### A table of formation energy and minimum direct gap for crystals of space group P-4m2

The table below lists the formation energy and minimum direct gap of 6 crystals of space group P-4m2, and every value in it was calculated with SG4 in VASP.

| crystal | formation energy (eV/atom) | minimum direct gap (eV) |
|---|---|---|
| AlAgS2 | -0.6481 | 1.49 |
| Ga3CuP2S2 | -0.4494 | 0.75 |
| Ga3CuP2Se2 | -0.3926 | 0.50 |
| AlAgSe2 | -0.4926 | 0.70 |
| AlAgTe2 | -0.2142 | 0.61 |
| Ga3CuP2Te2 | -0.2497 | 0.29 |

There is a clear inverse trend between the minimum direct gap and the formation energy. On the whole, the crystals with a larger minimum direct gap show a lower formation energy. We should not expect the rule to hold for every pair. For Ga3CuP2S2 and AlAgSe2, the minimum direct gap values are 0.75 eV and 0.70 eV, so Ga3CuP2S2 has the larger one, but the formation energy values are -0.4494 eV/atom and -0.4926 eV/atom, and the formation energy of Ga3CuP2S2 is higher. Reading down the column, we find that the minimum direct gap is largest for AlAgS2, at 1.49 eV, and smallest for Ga3CuP2Te2, at 0.29 eV. If we separate the crystals that contain gallium from the others, we find a mean minimum direct gap of 0.51 eV for these 3 and 0.93 eV for the remaining ones. A clean comparison is possible when only one element changes, moving down a group of the periodic table. In the series AlAgS2 1.49 eV, AlAgSe2 0.70 eV, AlAgTe2 0.61 eV, the minimum direct gap falls at every step.